# Calculated lattice parameter a and longitudinal speed of sound for crystals of the NiAs type

Each of the 13 crystals of the NiAs type in this table has its lattice parameter a and longitudinal speed of sound given, calculated with PET-OMat-S in UPET.

| crystal | a (Å) | longitudinal speed of sound (km/s) |
|---|---|---|
| SiC | 2.8705 | 10.50 |
| TaN | 2.9125 | 6.25 |
| AlAg | 2.9458 | 4.30 |
| MoAs | 3.3172 | 5.85 |
| ZrS | 3.3610 | 6.91 |
| TaAs | 3.3789 | 4.98 |
| ZrSe | 3.4892 | 5.78 |
| TiAs | 3.6447 | 5.65 |
| ZrTe | 3.7307 | 4.86 |
| GeSn | 4.0863 | 3.10 |
| ScTe | 4.1969 | 4.40 |
| YSb | 4.3655 | 4.28 |
| InBi | 4.4167 | 2.45 |

Crystals with a higher longitudinal speed of sound mostly have a smaller lattice parameter a. Compare ZrSe and AlAg. The longitudinal speed of sound of ZrSe is higher, 5.78 km/s against 4.30 km/s, but its lattice parameter a is larger: 3.4892 Å against 2.9458 Å. AlAg (longitudinal speed of sound 4.30 km/s) and YSb (longitudinal speed of sound 4.28 km/s) are nearly level in longitudinal speed of sound. In lattice parameter a they differ clearly, 2.9458 Å against 4.3655 Å.